Calculated effective electron mass, effective hole mass, density and volume per atom of crystals that contain tin

We calculated the effective electron mass, effective hole mass, density and volume per atom of 10 crystals that contain tin with PBE+D3 in CP2K. The table collects the results.

```
crystal     structure  electron mass (mₑ)  hole mass (mₑ)  density (g/cm³)  volume per atom (Å³)
Cs2GeSnCl6     P4/mmm               0.209             0.1              3.4                32.687
Zn5SnS6          P3m1               0.891             0.6              4.1                21.302
Si7SnC8          P3m1               0.386             0.6              3.9                11.055
Sn4SeS7          P3m1               0.391             0.7              4.5                23.775
MgGeSn2N4          C2               0.485             0.8              5.3                15.249
GeSn3S8          P2/m               0.542             0.8              4.2                22.473
ZnSn2O3        P2_1/m               0.529             0.8              5.5                17.727
SnPbBr6            R3               1.346             1.6              4.8                34.706
BaSn2PbO6       I-42m               0.558             1.6              7.7                14.539
GeSnF8           C2/m               0.627             3.6              4.3                13.265
```

Crystals with a larger effective hole mass tend to have a higher density. Against this tendency, GeSnF8 has a larger effective hole mass than ZnSn2O3 (3.6 mₑ and 0.8 mₑ) and still a lower density (4.3 g/cm³ and 5.5 g/cm³).

Likewise, GeSn3S8 has a larger effective hole mass than Sn4SeS7 (0.8 mₑ vs. 0.7 mₑ) but a lower density (4.2 g/cm³ vs. 4.5 g/cm³). The density ranges from 3.4 g/cm³ for Cs2GeSnCl6 to 7.7 g/cm³ for BaSn2PbO6.